Below you will find 19 crystals of space group P-4m2. Their band gap, mean nearest-neighbour distance and density were calculated with SCAN, and VASP 6.6.1 was the program used. Strictly speaking, the mean atomic mass is not a result of these calculations but a value that follows from the formula.

```
crystal	band gap (eV)	mean atomic mass (u)	mean nearest-neighbour distance (Å)	density (g/cm³)
WSiC2	0.000	58.99	1.939	8.4
Ga3InN4	1.169	47.50	1.981	6.4
AlIn5N6	0.260	57.09	2.100	6.5
B2SbAs	1.004	54.58	2.145	5.7
GaAlP2	1.865	39.66	2.363	3.2
Si3Ge	0.550	39.22	2.366	3.2
Zn2SeS	2.135	60.45	2.366	4.8
Ga3InP4	1.662	55.99	2.389	4.3
AlGaIn2P4	1.701	56.28	2.420	4.1
InAuP2	0.000	93.43	2.433	7.0
Ga3InAs4	0.353	77.96	2.483	5.4
SiGe2Sn	0.204	73.01	2.485	4.9
Ti2Al2Cu2PdPt	0.000	72.29	2.620	8.6
HgCdSe2	0.000	117.74	2.654	6.8
ZrHfSe4	0.554	97.60	2.657	6.8
GaInSb2	0.000	107.02	2.709	5.6
GeSnPb2	0.000	151.44	2.801	7.2
NaCuHgTe2	0.000	108.47	2.821	6.5
NaCdCuTe2	0.556	90.83	2.828	5.4
```

Among these crystals, NaCdCuTe2 has the largest mean nearest-neighbour distance (2.828 Å). The smallest value, 1.939 Å, is found for WSiC2. One trend stands out: when the mean atomic mass is higher, the mean nearest-neighbour distance is in most cases larger too.

Looking closely, WSiC2 and Si3Ge do not fit the pattern. The mean atomic mass is 58.99 u for WSiC2 and 39.22 u for Si3Ge, while the mean nearest-neighbour distance is 1.939 Å for WSiC2 and 2.366 Å for Si3Ge, so the mean nearest-neighbour distance of WSiC2 is smaller. A clear trend appears in Ga3InN4 1.981 Å, Ga3InP4 2.389 Å, Ga3InAs4 2.483 Å. Going down the group for the one element that changes, the mean nearest-neighbour distance goes up at every step.